### Calculated formation energy and mean nearest-neighbour distance for crystals that contain tellurium

Calculations with rev-vdW-DF2 in VASP give the formation energy and mean nearest-neighbour distance of the 17 crystals that contain tellurium shown in the table. Note on the columns: the mean atomic mass is obtained from the formula, not from the calculations.

```
crystal       structure  formation energy (eV/atom)  mean nearest-neighbour distance (Å)  mean atomic mass (u)
CdSnTeS             R3m                     -0.4059                                2.892                    98
CdSnTe2            P4mm                     -0.0523                                2.968                   122
ZrTi3Te3Se5        P3m1                     -1.0346                                2.663                    84
Nb4Te5Se3          P3m1                     -0.5870                                2.706                   104
Fe3CoTe4          P-4m2                     -0.0376                                2.528                    92
MoTeS             P-6m2                     -0.5706                                2.578                    85
ScGaGe2Te5         P3m1                     -0.4173                                2.849                   100
TiTaMo2Te8         Pmm2                     -0.3407                                2.761                   120
P2Te2Se            R-3m                      0.0899                                2.724                    79
SnPb3TeSe3         P4mm                     -0.4934                                3.003                   138
Pb2Bi2Te5           R3m                     -0.2549                                3.099                   163
MoSn3Te4Se4        P3m1                     -0.1023                                2.835                   107
Nb2Mo2Te5Se3       P3m1                     -0.4873                                2.689                   104
TiWTe2Se2         P-6m2                     -0.5033                                2.659                   107
SnTe2            P6_3mc                     -0.1190                                3.030                   125
TiTe2               R3m                     -0.6095                                2.787                   101
NiPt3Te4            R3m                     -0.2673                                2.590                   144
```

No clear trend connects the formation energy with the mean nearest-neighbour distance for these crystals. The 4 crystals that contain titanium have a mean formation energy of -0.6220 eV/atom. The others have a mean of -0.2850 eV/atom.